The table lists 16 crystals that contain potassium. For each, it gives the formation energy and density of states near the Fermi level. All values were calculated with PBE in CP2K.

| crystal | formation energy (eV/atom) | DOS within 0.2 eV of the Fermi level (states/eV per atom) |
|---|---|---|
| KSrFe4As4 (C2/m) | −0.309 | 0.88 |
| KCu4Se3 (P4/mmm) | −0.348 | 0.41 |
| KLiMoN2 (P-4m2) | −0.373 | 0.17 |
| KYPt2Sb2 (Pmm2) | −0.611 | 0.33 |
| KNiS2 (C2/c) | −0.639 | 0.63 |
| KYPt2As2 (Pmm2) | −0.722 | 0.49 |
| KGeAsCl2 (P-6m2) | −0.736 | 1.17 |
| KSnAsCl2 (P-6m2) | −0.824 | 0.92 |
| KYPt2P2 (Pmm2) | −0.841 | 0.40 |
| KAlTeS (Pmm2) | −0.877 | 0.06 |
| K2MnAuCl6 (P-3m1) | −1.242 | 0.47 |
| KTiSeO (Pmm2) | −1.573 | 0.42 |
| KNb2BiO6 (Pmm2) | −2.078 | 0.36 |
| KTiO3 (P4mm) | −2.241 | 0.53 |
| KLaWO4 (I4mm) | −2.293 | 0.41 |
| KScNb2O6 (I-42m) | −2.510 | 0.62 |

KGeAsCl2 has the highest density of states near the Fermi level in the table, at 1.17 states/eV per atom. KAlTeS has the lowest, at 0.06 states/eV per atom. The formation energy and the density of states near the Fermi level show no clear relation in this table.

A similar formation energy does not mean a similar density of states near the Fermi level. KYPt2As2 has −0.722 eV/atom and KGeAsCl2 has −0.736 eV/atom. Yet their density of states near the Fermi level values are 0.49 states/eV per atom and 1.17 states/eV per atom. Here the density of states near the Fermi level goes up and down: KYPt2P2 0.40 states/eV per atom, KYPt2As2 0.49 states/eV per atom, KYPt2Sb2 0.33 states/eV per atom. The only change is one element, going down its group. 4 of the crystals contain arsenic. Their mean density of states near the Fermi level is 0.86 states/eV per atom. For the others it is 0.40 states/eV per atom.